The table below gives the bulk modulus, elastic constant C13 and elastic constant C44 of 16 crystals of space group R3m that contain carbon, which I calculated with PBEsol in the unnamed code.

```
crystal,bulk modulus (GPa),C13 (GPa),C44 (GPa)
Si3GeSnC3,139.3,86,30.0
Ga2CO,143.6,70,60.7
Ti7VC4,146.9,66,56.4
TiNbC,183.8,115,10.9
NbSiC2,200.8,111,37.1
TiSi8SnC10,202.8,76,65.8
WGeC2,203.5,108,58.3
Si8GeSnC10,206.1,61,136.5
TaSiC2,209.4,109,50.0
NbVPC,226.7,182,129.9
WSiC2,233.6,126,80.2
VWPC,242.6,185,101.3
TiAlCN,248.9,109,134.4
Ta2Nb2C3,283.6,166,122.5
ZrTaNbVC4,299.8,186,232.7
TaMoCN,304.7,204,25.6
```

As a rule, a higher elastic constant C13 goes with a higher bulk modulus in this table, with some exceptions. The tendency does not hold for Si3GeSnC3 and Si8GeSnC10. Although Si3GeSnC3 has the higher elastic constant C13, 86 GPa compared with 61 GPa, its bulk modulus of 139.3 GPa is lower than the 206.1 GPa of Si8GeSnC10. I find a mean bulk modulus of 274.4 GPa for the 4 crystals that contain tantalum and of 198.2 GPa for the remainder.